Films with (11-20) faces that contain nitrogen: minimum direct gap, electron affinity and ionisation energy

The table holds the minimum direct gap, electron affinity and ionisation energy of 8 films with (11-20) faces that contain nitrogen. All values are my own calculations with PBE, run in Quantum ESPRESSO. The crystal structures were relaxed beforehand with PBEsol, not with the method used here.

\begin{tabular}{lrrrrr}
\hline
crystal & crystal structure & film & minimum direct gap (eV) & electron affinity (eV) & ionisation energy (eV) \\
\hline
YAlN2(11-20) & P3m1 & 6.9 Å & 1.614 & 1.94 & 3.551 \\
YScAlN3(11-20) & P3m1 & 9.5 Å & 1.277 & 2.18 & 3.154 \\
BN(11-20) & wurtzite & 7.6 Å & 4.253 & 2.64 & 6.631 \\
MgGeN2(11-20) & P3m1 & 9.6 Å & 0.813 & 4.01 & 4.820 \\
AlGaPN(11-20) & P3m1 & 7.0 Å & 1.141 & 4.20 & 5.337 \\
InAlN2(11-20) & R3m & 9.9 Å & 1.036 & 4.27 & 5.193 \\
GaInN2(11-20) & – & 7 Å, Ga at the surface & 0.911 & 4.74 & 5.655 \\
InN(11-20) & – & 7 Å, In at the surface & 0.667 & 4.81 & 5.352 \\
\hline
\end{tabular}

Where the minimum direct gap is larger, the electron affinity tends to be smaller, with some exceptions. Compare InAlN2(11-20) with MgGeN2(11-20): the first has the larger minimum direct gap (1.036 eV against 0.813 eV) and still the larger electron affinity (4.27 eV against 4.01 eV). Of all entries, InN(11-20) comes out with the largest electron affinity (4.81 eV), while YAlN2(11-20) has the smallest (1.94 eV).